We calculated minimum optical phonon frequency, transverse speed of sound, formation energy and elastic constant C11 for 14 crystals that contain silicon with PET-MAD-S 1.6, running UPET 0.3.1. The values follow.

```
crystal	min. optical phonon at Γ (cm⁻¹)	transverse speed of sound (km/s)	formation energy (eV/atom)	C11 (GPa)
SiSn2Pb (P3m1)	31	1.73	0.222	67.83
Hf6AlSiC4 (P-6m2)	45	3.24	-0.952	315.83
SiGeSn2 (R3m)	47	2.16	0.192	76.05
La2Pd3IrSi4 (P4mm)	70	2.27	-1.009	176.94
ScIrSi3 (I4mm)	109	2.33	-0.662	152.34
MoSi3C4 (P3m1)	119	5.38	-0.052	396.04
Ta2SiC (R-3m)	125	2.59	-0.510	291.55
HfNbSiC (R3m)	145	3.04	-0.673	264.54
HfVSiN (R3m)	154	3.07	-0.875	240.89
SiGe5N8 (R-3m)	156	5.39	-0.251	529.83
Si3Ge3N8 (R3)	177	5.30	-0.658	458.34
VSiC2 (R3m)	204	5.10	-0.085	384.30
WSiC2 (P-4m2)	205	2.97	0.365	361.14
TiSiC2 (P-4m2)	294	4.80	-0.208	359.49
```

At the ends of the transverse speed of sound range stand SiSn2Pb, with 1.73 km/s, and SiGe5N8, with 5.39 km/s. Where the elastic constant C11 is higher, the transverse speed of sound is mostly higher too. An exception is Ta2SiC. Its elastic constant C11, 291.55 GPa, is higher than that of HfVSiN, 240.89 GPa, but its transverse speed of sound, 2.59 km/s, is lower than the 3.07 km/s of HfVSiN. For WSiC2 and TiSiC2 the elastic constants C11 are nearly equal, 361.14 GPa and 359.49 GPa, while the transverse speeds of sound differ clearly, 2.97 km/s and 4.80 km/s. Mean transverse speed of sound: 4.59 km/s for the 3 crystals that contain nitrogen, 3.24 km/s for the others.